Point defects in crystals that contain nitrogen and their calculated distance to the site's neighbours, change in volume per atom and density of states near the Fermi level

We consider 11 point defects in crystals that contain nitrogen. Their distance to the site's neighbours, change in volume per atom and density of states near the Fermi level were calculated at the PBE level with VASP 6.6.1 and are listed in the table.

\begin{tabular}{lrrrrr}
\hline
crystal & crystal structure & defect & mean distance to neighbours (Å) & change in volume (\%) & DOS within 0.4 eV of the Fermi level (states/eV per atom) \\
\hline
NbVCN & P3m1 & 25\% Pb & 2.37 & 5.558 & 0.512 \\
NbN & NiAs type & 25\% P & 2.53 & 11.587 & 0.398 \\
TaN & P6\_3/mmc & 6.25\% S & 2.38 & 2.694 & 0.256 \\
ZrTi4N5 & Immm & 25\% Bi & 2.40 & 14.478 & 0.398 \\
ZrHfN2 & Pmma & 12.5\% Pb & 2.52 & 2.905 & 0.268 \\
ZrWN2 & P-6 & 11.1\% Bi & 2.33 & 1.200 & 0.166 \\
HfWN2 & P-6m2 & 11.1\% Nb & 2.20 & 0.264 & 0.152 \\
Hf3CN2 & P-3m1 & P-doped, cell of 24 atoms & 2.44 & 3.598 & 0.293 \\
TaWN2 & Pmc2\_1 & 6.25\% C & 2.22 & 0.154 & 0.365 \\
Hf2Ti3C2N3 & I4/mmm & 25\% P & 2.34 & 5.903 & 0.394 \\
WMoN2 & Pmm2 & 12.5\% S & 2.36 & 5.079 & 0.558 \\
\hline
\end{tabular}

A higher density of states near the Fermi level is mostly accompanied by a larger change in volume per atom in this set, though not in every case. An example that departs from the trend is TaWN2 with 6.25% C. Its density of states near the Fermi level of 0.365 states/eV per atom lies above the 0.256 states/eV per atom of TaN with 6.25% S, yet its change in volume per atom is smaller: 0.154 % against 2.694 %.

Among these crystals, WMoN2 with 12.5% S has the highest density of states near the Fermi level, 0.558 states/eV per atom, and HfWN2 with 11.1% Nb the lowest, 0.152 states/eV per atom. A similar density of states near the Fermi level does not imply a similar change in volume per atom, as ZrTi4N5 with 25% Bi and Hf2Ti3C2N3 with 25% P show: 0.398 states/eV per atom and 0.394 states/eV per atom in density of states near the Fermi level, but 14.478 % and 5.903 % in change in volume per atom.